The following density, volume per atom and Fermi velocity values were obtained from VASP 6.6.1 calculations with PBE. The set comprised 11 crystals of space group P4mm. Densities obtained with PBE were expected to be slightly low, since the method usually gives slightly larger volumes than measured.

| crystal | density (g/cm³) | volume per atom (Å³) | mean Fermi velocity (×10⁵ m/s) |
|---|---|---|---|
| TiAlCoPt | 9.7 | 14.017 | 2.8 |
| ZrHfZn2 | 8.9 | 18.654 | 3.7 |
| MnFeCoPd | 8.7 | 13.118 | 2.2 |
| CoNiPdPt | 13.0 | 13.352 | 3.2 |
| NiAgRu2 | 10.8 | 14.116 | 3.2 |
| Zr2ZnPt | 9.7 | 18.917 | 4.1 |
| TiCoAuMo | 11.1 | 15.013 | 2.6 |
| MnCo2Pd | 9.1 | 12.737 | 3.0 |
| NbCuRhRu | 10.3 | 14.520 | 4.0 |
| ZrInNiAu | 10.3 | 18.625 | 5.4 |
| CoPdSiGe | 8.1 | 13.705 | 3.6 |

Across these crystals, the density gave no useful indication of the volume per atom. The conversion used was as follows. Mean atomic mass in u was divided by volume per atom in Å³, and the result was multiplied by 1.6605 to obtain density in g/cm³.

The density ranged from 8.1 g/cm³ for CoPdSiGe to 13.0 g/cm³ for CoNiPdPt. Averaged over the 3 crystals that contain nickel, the density was 11.4 g/cm³. For the rest it was 9.4 g/cm³.